Calculated density, elastic constant C13 and Young's modulus for crystals that contain silver

The table lists 19 crystals that contain silver with their density, elastic constant C13 and Young's modulus. Every value comes from my PET-OMAD-S calculations in UPET.

```
crystal,density (g/cm³),C13 (GPa),Young's modulus (GPa)
CuAg3Ru4 (R-3m),11.499,118,180
Cu2AgIr (P3m1),13.126,108,171
TiAgSi2 (P4/nmm),5.929,78,165
YAgO2 (P6_3/mmc),5.885,78,119
CuAgAu (I4mm),13.600,124,107
Al2CuAg (P-6m2),6.344,80,89
HfAgSn (P-62m),11.150,104,77
Al3Ag (P-6m2),4.825,74,68
MgAg (R-3m),6.061,28,62
BaTiAg2Sb4 (P4mm),7.443,43,48
ZrCuAgHgS4 (I-4),5.565,62,39
NaAg4Sb2 (R-3m),7.546,21,37
BaNbAg2Sb4 (P4mm),7.832,45,37
CuAgPdSb (P3m1),9.561,102,36
NaAgCl2 (P3m1),3.974,28,32
CuAgSn (I4/mmm),9.198,73,29
Ga4Ag3 (I4/mmm),8.409,67,21
InAgI2 (I4/mcm),6.327,18,20
Cu2Ag2TeSe (P4mm),8.384,60,20
```

I see a general trend: a higher elastic constant C13 usually comes with a higher Young's modulus. CuAgSn and MgAg don't fit the trend. Although CuAgSn has the higher elastic constant C13 (73 GPa versus 28 GPa), its Young's modulus is lower: 29 GPa against 62 GPa.

Cu2Ag2TeSe is another exception: its elastic constant C13 is higher than that of NaAg4Sb2 (60 GPa against 21 GPa), yet its Young's modulus is lower (20 GPa against 37 GPa). I get the highest elastic constant C13 for CuAgAu (124 GPa) and the lowest elastic constant C13 for InAgI2 (18 GPa).